Calculated band gap, formation energy, volume per atom and density for 11 crystals that contain hafnium are tabulated here. Method: MS0, program: VASP 6.6.1.

\begin{tabular}{lrrrrr}
\hline
crystal & structure & band gap (eV) & formation energy (eV/atom) & volume per atom (Å³) & density (g/cm³) \\
\hline
ZrHfO4 & I4\_1/a & 4.9 & -3.70 & 11.20 & 8.249 \\
MgHfO3 & R-3 & 5.6 & -3.38 & 11.34 & 7.343 \\
Mg2HfTiO6 & R3 & 4.3 & -3.30 & 10.79 & 5.710 \\
Hf2N2O & I4/mmm & 2.2 & -2.37 & 17.03 & 7.821 \\
HfSe2 & P2\_1/c & 0.8 & -1.24 & 23.30 & 7.993 \\
Hf3TiSe8 & P1 & 0.6 & -1.18 & 22.77 & 7.384 \\
HfTi3Se8 & P1 & 0.4 & -1.06 & 21.66 & 6.093 \\
HfRu2Si2 & I4/mmm & 0.0 & -0.66 & 15.20 & 9.545 \\
HfTiGe & P4/nmm & 0.0 & -0.46 & 17.86 & 9.268 \\
HfCu2Si2 & I4/mmm & 0.0 & -0.28 & 13.80 & 8.705 \\
HfNiSi4 & R-3m & 0.0 & -0.18 & 15.29 & 6.325 \\
\hline
\end{tabular}

Where the formation energy is higher, the band gap is smaller in most cases. The comparison between MgHfO3 and ZrHfO4 breaks the pattern. The formation energy is -3.38 eV/atom for MgHfO3 and -3.70 eV/atom for ZrHfO4, but the band gap of MgHfO3, 5.6 eV, is larger than the 4.9 eV found for ZrHfO4. The mean band gap is 4.2 eV among the 4 crystals that contain oxygen and 0.3 eV among the rest.